### Point defects in crystals that contain antimony and their calculated maximum gap near the Fermi level and substitution energy

The table lists the maximum gap near the Fermi level and substitution energy of 13 point defects in crystals that contain antimony, calculated with r2SCAN in GPAW.

| crystal | crystal structure | defect | max. gap near the Fermi level (eV) | substitution energy (eV) |
|---|---|---|---|---|
| Al4SbAs3 | P-43m | P-doped, cell of 32 atoms | 1.35 | −1.18 |
| Sb4Te5Se | P-1 | Bi-doped, cell of 30 atoms | 0.39 | −0.36 |
| Sb4Te3Se3 | – | Cl-doped, sheet, cell of 20 atoms | 0.36 | −0.15 |
| SnBiSbSe4 | – | Cd-doped, sheet, cell of 28 atoms | 0.71 | 0.01 |
| Al3InSb2AsP | Pmm2 | S-doped, cell of 32 atoms | 0.69 | 0.52 |
| SrMg2Sb2 | P-3m1 | Cd-doped, cell of 30 atoms | 1.31 | 0.71 |
| AlGa3Sb4 | P3m1 | Ge-doped, cell of 32 atoms | 0.47 | 0.71 |
| Al2GaInSb4 | Amm2 | Sn-doped, cell of 32 atoms | 0.30 | 1.01 |
| Al4GaSb2As3 | R3m | Si-doped, cell of 30 atoms | 0.31 | 1.06 |
| Al4SbAs2P | P-42m | Te-doped, cell of 32 atoms | 1.03 | 1.27 |
| Ga3Sb2As | I-4m2 | Si-doped, cell of 30 atoms | 0.47 | 1.34 |
| Al2GaSb3 | I-4m2 | Si-doped, cell of 30 atoms | 1.05 | 1.34 |
| AlGaSbAs | R3m | Pb-doped, cell of 28 atoms | 0.54 | 1.51 |

Comparing substitution energy with maximum gap near the Fermi level across the table reveals no clear trend. Among the crystals listed, P-doped Al4SbAs3 has the largest maximum gap near the Fermi level (1.35 eV) and Sn-doped Al2GaInSb4 the smallest (0.30 eV).